**Crystals of four elements: volume per atom and bulk modulus**

The table below gives the volume per atom and bulk modulus of 11 crystals of four elements. All values come from PBE calculations carried out in the unnamed code.

```
crystal     structure  volume per atom (Å³)  bulk modulus (GPa)
Cs2Pb2IBr5     I4/mmm                  44.7               17.82
NiPtRh2Pb8       P422                  23.1               75.10
Al6Sb2As3P       P3m1                  19.9               73.63
AlGa2As2N        P3m1                  19.0               80.05
HfTiSi2Ge2       F222                  16.2              124.63
GaInAs2N4        P3m1                  14.2              108.72
Sr2HfTiO6        Amm2                  13.5              129.10
GaInCdO4         Imma                  13.1              136.54
Sr2GaSbO6      P4/mmm                  12.9              138.84
AlInCdO4          R3m                  12.7              146.80
HfMoCN          P-3m1                  11.5              265.44
```

The bulk modulus spans a range from 17.82 GPa for Cs2Pb2IBr5 to 265.44 GPa for HfMoCN. A higher bulk modulus tends to go with a smaller volume per atom in this table. NiPtRh2Pb8 and Al6Sb2As3P depart from the trend. With a bulk modulus of 75.10 GPa, NiPtRh2Pb8 exceeds Al6Sb2As3P (73.63 GPa), yet the volume per atom of NiPtRh2Pb8, 23.1 Å³, is larger than that of Al6Sb2As3P, 19.9 Å³. The 3 crystals that contain hafnium have a mean bulk modulus of 173.06 GPa, the others one of 97.19 GPa.